We ran PBEsol calculations in VASP on 15 crystals of space group P6/mmm that contain iron and collected their maximum atomic spin moment, formation energy and volume per atom in the table below.

\begin{tabular}{lrrr}
\hline
crystal & max. spin moment of an atom (μB) & formation energy (eV/atom) & volume per atom (Å³) \\
\hline
CaMg9Fe2 & 2.4 & 0.168 & 20.9 \\
FeNiSn2 & 1.8 & -0.177 & 17.0 \\
FeCoSn2 & 1.8 & -0.127 & 16.8 \\
FePdSn2 & 2.0 & -0.229 & 18.8 \\
FeSi & 1.1 & -0.411 & 12.6 \\
FeSn & 1.8 & -0.064 & 17.1 \\
FeGe & 1.3 & -0.202 & 13.8 \\
NbFe6Pb6 & 2.4 & 0.401 & 17.8 \\
ScFe3B2 & 1.2 & -0.479 & 10.3 \\
MgGa6Fe6 & 1.8 & -0.223 & 13.4 \\
YFe5 & 1.9 & -0.049 & 13.4 \\
GaFe2 & 2.0 & -0.012 & 11.8 \\
FePb & 2.3 & 0.330 & 19.1 \\
LaFe3Si2 & 1.2 & -0.481 & 14.4 \\
GdFe5 & 6.7 & 0.001 & 13.5 \\
\hline
\end{tabular}

No crystal in the table has a formation energy above that of NbFe6Pb6 (0.401 eV/atom) or below that of LaFe3Si2 (-0.481 eV/atom). If you sort by maximum atomic spin moment, you will see the formation energy climb along with it for most of the crystals, though not for every one. For FePdSn2 and FeCoSn2 the rule breaks down. The maximum atomic spin moment is 2.0 μB for FePdSn2 and 1.8 μB for FeCoSn2, while the formation energy is -0.229 eV/atom for FePdSn2 and -0.127 eV/atom for FeCoSn2, so the formation energy of FePdSn2 is lower. Look at FeSi -0.411 eV/atom, FeGe -0.202 eV/atom, FeSn -0.064 eV/atom, FePb 0.330 eV/atom. One element is swapped for the next one down its group each time, and the formation energy increases at every step.